For 9 crystals of space group Pm, we calculated the densities of states near the Fermi level with r2SCAN in VASP 6.6.1, and the results are listed in the table. Before these calculations, the structures had been relaxed with PBEsol, which is not the method used for the values here. Unlike the other columns, the mean atomic mass needs no calculation, since the formula alone fixes it. Keep in mind that such calculations say nothing about whether every one of these crystals can actually be made, and some are known only on paper.

```
crystal      mean atomic mass (u)  DOS within 0.2 eV of the Fermi level (states/eV per atom)
Ti2CoWSi4                   56.36                                                       0.48
TaW5Mo2                    161.51                                                       0.40
Zn3Ni3Ge2                   64.68                                                       0.36
CoNi3Si2Ge2                 54.56                                                       0.26
CoNi3Si4                    43.42                                                       0.26
Ni3IrSi3Ge                  65.65                                                       0.26
Zn3Ni4Si3                   51.52                                                       0.25
NbV2CN2                     39.14                                                       0.22
TiWO5                       44.53                                                       0.07
```

On the whole, mean atomic mass and density of states near the Fermi level move in the same direction here. Crystals with a higher mean atomic mass mostly show a higher density of states near the Fermi level. The tendency does not hold everywhere. Take Ni3IrSi3Ge and Ti2CoWSi4: Ni3IrSi3Ge has the higher mean atomic mass, 65.65 u against 56.36 u, but its density of states near the Fermi level of 0.26 states/eV per atom is lower than the 0.48 states/eV per atom of Ti2CoWSi4. Another pair that goes against the trend is Zn3Ni4Si3 and CoNi3Si4. The mean atomic mass of Zn3Ni4Si3 is higher, 51.52 u versus 43.42 u, but its density of states near the Fermi level of 0.25 states/eV per atom is lower than the 0.26 states/eV per atom of CoNi3Si4. Of all the crystals listed, Ti2CoWSi4 has the highest density of states near the Fermi level (0.48 states/eV per atom) and TiWO5 the lowest (0.07 states/eV per atom).